## Formation energy, lattice parameter b and Poisson's ratio of crystals of space group P2_1/m

Calculated values of the formation energy, lattice parameter b and Poisson's ratio follow for 7 crystals of space group P2_1/m. The method is PET-MAD-S 1.6+D3(BJ), and the program is UPET.

| crystal | formation energy (eV/atom) | b (Å) | Poisson's ratio |
|---|---|---|---|
| GeSn2N4 | 0.0579 | 3.30 | 0.37 |
| Ge2SnN4 | −0.0723 | 3.18 | 0.34 |
| AlB3P2N2 | −0.3623 | 2.97 | 0.25 |
| W2TeSe3 | −0.4734 | 3.35 | 0.23 |
| Sb2SeSI2 | −0.5111 | 4.12 | 0.28 |
| Mo2TeSe2S | −0.7064 | 3.32 | 0.21 |
| HfTiN2Cl2 | −2.0069 | 3.37 | 0.22 |

The highest Poisson's ratio belongs to GeSn2N4 (0.37), the lowest Poisson's ratio to Mo2TeSe2S (0.21). The Poisson's ratio and the formation energy tend to rise together. An exception: Sb2SeSI2, with a higher Poisson's ratio than AlB3P2N2 (0.28 against 0.25), has a formation energy of −0.5111 eV/atom, which is lower than the −0.3623 eV/atom of AlB3P2N2. Averaged over the 3 crystals that contain selenium, the Poisson's ratio is 0.24. Averaged over the others, it is 0.29.